Sheets that contain sulfur: ionisation energy, minimum direct gap and layer spacing

The table lists ionisation energy, minimum direct gap and layer spacing for 8 sheets that contain sulfur, all calculated with LDA in SIESTA 5.4.2.

<table>
<tr><th>crystal</th><th>form</th><th>ionisation energy (eV)</th><th>minimum direct gap (eV)</th><th>layer spacing (Å)</th></tr>
<tr><td>ZrS2</td><td>3 layers</td><td>6.3</td><td>1.47</td><td>5.6052</td></tr>
<tr><td>Mo2Se3S</td><td>2 layers</td><td>5.1</td><td>1.43</td><td>6.2770</td></tr>
<tr><td>TiSn2S6</td><td>2 layers</td><td>6.4</td><td>0.83</td><td>5.5463</td></tr>
<tr><td>ZrSn3S8</td><td>2 layers</td><td>6.6</td><td>0.95</td><td>5.5750</td></tr>
<tr><td>WS2</td><td>4 layers</td><td>5.3</td><td>1.94</td><td>5.9929</td></tr>
<tr><td>SnS2</td><td>3 layers</td><td>6.5</td><td>1.54</td><td>5.5500</td></tr>
<tr><td>MoS2</td><td>turned 180°, S over S</td><td>6.0</td><td>1.86</td><td>6.6664</td></tr>
<tr><td>Mo2SeS3</td><td>2 layers</td><td>5.9</td><td>1.51</td><td>6.3002</td></tr>
</table>

As a rule, a higher ionisation energy goes with a smaller layer spacing in this table. Against the trend, the layer spacing of ZrSn3S8 (5.5750 Å) is larger than that of TiSn2S6 (5.5463 Å), even though the ionisation energy of ZrSn3S8 is higher, 6.6 eV against 6.4 eV.